# Calculated mean nearest-neighbour distance, bulk modulus and shear modulus of crystals that contain silicon

The mean nearest-neighbour distance, bulk modulus and shear modulus given here for 10 crystals that contain silicon were calculated, with PET-OMat-S as the method and UPET 0.3.1 as the code.

```
crystal,mean nearest-neighbour distance (Å),bulk modulus (GPa),shear modulus (GPa)
TiNiSi2 (Pmmn),2.383,139,61.21
SiSn2Pb5 (P3m1),2.877,31,8.01
Si5Sn3 (Amm2),2.488,59,34.25
Si5Sn2Pb (Pm),2.464,57,34.93
HfTi3Si8 (Amm2),2.514,128,88.49
NiPd3SiGe3 (Pm),2.450,128,44.88
CoSi (P2_13),2.306,218,116.12
YTaBe2Si2 (P-3m1),2.377,133,112.84
Zr2TiPtSi4 (Pm),2.540,141,52.32
Zr3Hf5Si8 (C2),2.583,145,88.20
```

The bulk modulus and the shear modulus broadly follow each other in this table: where one is higher, the other is mostly higher. An example that does not fit is Zr2TiPtSi4, whose bulk modulus (141 GPa) is higher than that of HfTi3Si8 (128 GPa), although its shear modulus (52.32 GPa) is lower than that of HfTi3Si8 (88.49 GPa).